For 10 sheets that contain selenium, the density of states near the Fermi level and mean nearest-neighbour distance listed here come from calculations with r2SCAN+D3(BJ), carried out in VASP 6.6.1.

```
crystal	form	DOS within 0.2 eV of the Fermi level (states/eV per atom)	mean nearest-neighbour distance (Å)
Ta2PdSe6	single layer	0.126	2.53
TaSeS	2 layers	0.768	2.51
GaSbTeSe2	single layer	0.088	2.68
Zn3SiSe	2 layers	0.184	2.43
TiSeS	3 layers	0.183	2.46
VSe2	3 layers	0.776	2.47
NbTeSe	single layer	0.996	2.67
TiSe2	2 layers	0.235	2.55
NbMoSe4	single layer	0.544	2.55
NbBSe	single layer	0.215	2.30
```

GaSbTeSe2 has the lowest density of states near the Fermi level in the table (0.088 states/eV per atom), and NbTeSe the highest (0.996 states/eV per atom). In this set of crystals, the density of states near the Fermi level does not appear to depend in any clear way on the mean nearest-neighbour distance. Close as TiSeS and VSe2 are in mean nearest-neighbour distance (2.46 Å and 2.47 Å), they stand well apart in density of states near the Fermi level: 0.183 states/eV per atom for TiSeS, 0.776 states/eV per atom for VSe2.